# Calculated density of states near the Fermi level and defect formation energy of point defects in crystals that contain ruthenium

Using GPAW 26.7.0, the density of states near the Fermi level and defect formation energy were calculated at the LDA level for 10 point defects in crystals that contain ruthenium, and the values are summarised in the following table.

| crystal | crystal structure | defect | DOS within 0.4 eV of the Fermi level (states/eV per atom) | defect formation energy (eV) |
|---|---|---|---|---|
| NbAlRu2 | Heusler | Nb vacancy, cell of 31 atoms | 0.43 | 4.628 |
| Al4Ni2AgRu | P4/mmm | Ni-on-Ag antisite, cell of 32 atoms | 0.45 | -1.398 |
| AlRu3 | Fm-3m | Ru vacancy (next to 4 Al and 4 Ru), cell of 31 atoms | 1.16 | 0.324 |
| Ti2NiRuSi2 | R-3m | Ni interstitial, cell of 25 atoms | 0.64 | -0.595 |
| LaRu2 | cubic Laves | La vacancy, cell of 23 atoms | 1.54 | 3.800 |
| TaNbRu6 | P4/mmm | Ru vacancy (next to 4 Nb and 8 Ru), cell of 31 atoms | 1.08 | 2.584 |
| Ti2TaRu3 | P4/mmm | Ru-on-Ti antisite, cell of 24 atoms | 0.70 | 2.682 |
| TiIrRu2O8 | Cmm2 | O vacancy (site 3 of 4), cell of 23 atoms | 0.58 | 4.367 |
| Al6NiRu | P-6m2 | Ni-on-Al antisite (next to 7 Al, 1 Ni and 3 Ru), cell of 32 atoms | 0.25 | -1.013 |
| CoIrRu | P3m1 | Ir vacancy, cell of 26 atoms | 1.34 | 2.630 |

No clear relationship between the density of states near the Fermi level and the defect formation energy is apparent in this table. The highest density of states near the Fermi level in the table is that of the La vacancy in LaRu2 (1.54 states/eV per atom), and the lowest is that of the Ni-on-Al antisite in Al6NiRu (0.25 states/eV per atom). Of the crystals in the table, 3 contain nickel. Their mean density of states near the Fermi level is 0.45 states/eV per atom, whereas the remaining crystals average 0.98 states/eV per atom.

The energies given are for neutral defects, with the pure elements serving as the source and sink of atoms.